The lattice parameter c, mean nearest-neighbour distance and density of states near the Fermi level shown for these 6 crystals of the NiAs type are calculated values, obtained with vdW-DF-C09 in SIESTA.

| crystal | c (Å) | mean nearest-neighbour distance (Å) | DOS within 0.2 eV of the Fermi level (states/eV per atom) |
|---|---|---|---|
| HfN | 5.4195 | 2.260 | 0.26 |
| ZrN | 5.4761 | 2.286 | 0.27 |
| TiN | 5.1001 | 2.114 | 0.36 |
| PdBi | 5.6923 | 2.849 | 0.47 |
| TiSe | 6.7912 | 2.600 | 0.62 |
| MoN | 5.4797 | 2.165 | 0.81 |

Of all the crystals listed, MoN has the highest density of states near the Fermi level (0.81 states/eV per atom) and HfN the lowest density of states near the Fermi level (0.26 states/eV per atom). Sorting the table by density of states near the Fermi level reveals a broad trend: crystals with a higher density of states near the Fermi level mostly have a larger lattice parameter c too.

TiN and HfN do not fit the pattern. The density of states near the Fermi level of TiN, 0.36 states/eV per atom, is higher than that of HfN, 0.26 states/eV per atom, but its lattice parameter c is smaller: 5.1001 Å versus 5.4195 Å. Down a group, the density of states near the Fermi level declines at each step in this series: TiN 0.36 states/eV per atom, ZrN 0.27 states/eV per atom, HfN 0.26 states/eV per atom.